**Calculated shear modulus and formation energy of crystals of space group Cm**

Using UPET at the PET-OMAD-S level, we obtained the shear modulus and formation energy of 11 crystals of space group Cm, as listed below.

```
crystal      shear modulus (GPa)  formation energy (eV/atom)
ZrHf3Si8                      91                      −0.690
Ta5SbAs3                      68                      −0.470
Al2PN                         60                      −0.754
Ta3NbCN3                      52                      −0.675
Al2Ga2InAs5                   33                      −0.328
Si2Sn                         32                       0.117
Al3Ga2Sb4As                   29                      −0.156
Ga6Sb5P                       28                      −0.139
ZnCd2Hg2S5                    19                      −0.485
Sb2As2Te5Se                   18                      −0.080
Li2Ga2SeS3                    17                      −0.865
```

Within this set, the shear modulus shows no evident dependence on the formation energy. Averaged over the 4 crystals that contain antimony, the formation energy is −0.211 eV/atom. The remaining ones average −0.526 eV/atom.